Listed below are the band gap and effective electron mass of 7 crystals that contain gold, each of them calculated at the PBE level with VASP 6.6.1.

| crystal | structure | band gap (eV) | electron mass (mₑ) |
|---|---|---|---|
| CsAu2Cl3 | Cmcm | 1.854 | 0.7 |
| KAu3O2 | P-3m1 | 1.737 | 1.2 |
| CsCuAuCl3 | Ama2 | 1.115 | 1.1 |
| LiAuO | I4/mmm | 0.998 | 0.6 |
| Cs2Au2Br5Cl | Fmm2 | 0.793 | 0.3 |
| Cs2InAuBr6 | Pmn2_1 | 0.568 | 0.5 |
| AuAsO2 | R-3m | 0.295 | 0.4 |

Of all the crystals listed, KAu3O2 shows the largest effective electron mass (1.2 mₑ), while the smallest effective electron mass belongs to Cs2Au2Br5Cl (0.3 mₑ). On the whole, crystals with a larger effective electron mass also tend to have a larger band gap, although the tendency is not without exceptions. An exception can be seen in KAu3O2 compared with CsAu2Cl3, since KAu3O2 has a larger effective electron mass (1.2 mₑ as opposed to 0.7 mₑ) but a smaller band gap (1.737 eV as opposed to 1.854 eV).